## Band gap, ionisation energy and electron affinity for a set of films with (100) faces

Table contents: band gap, ionisation energy and electron affinity of 7 films with (100) faces, from PBEsol calculations performed with VASP. Input structures were relaxed with PBE in a separate step.

```
crystal         crystal structure    film  band gap (eV)  ionisation energy (eV)  electron affinity (eV)
RbCuTe(100)                P4/nmm  11.8 Å          0.572                     2.9                   2.314
YAl3N4(100)                  C2/m  19.8 Å          1.126                     3.7                   2.568
Sr2MgB2O6(100)               C2/m  12.0 Å          3.364                     4.4                   1.077
ZrO2(100)                P4_2/nmc   9.0 Å          2.855                     5.1                   2.272
Zn5TeS4(100)                I-4m2   7.9 Å          1.327                     5.1                   3.801
ZrHfO4(100)                 I-4m2   4.0 Å          4.453                     7.4                   2.949
HfO2(100)                P4_2/mnm   9.7 Å          4.035                     7.8                   3.726
```

ZrHfO4(100) has the largest band gap in the table (4.453 eV), and RbCuTe(100) has the smallest band gap (0.572 eV). A higher ionisation energy is mostly accompanied by a larger band gap. Zn5TeS4(100) deviates from this trend: its ionisation energy (5.1 eV) exceeds that of Sr2MgB2O6(100) (4.4 eV), yet its band gap (1.327 eV) is smaller than that of Sr2MgB2O6(100) (3.364 eV). For the subset of 4 crystals that contain oxygen, the mean band gap is 3.677 eV. For the remaining crystals it is 1.008 eV.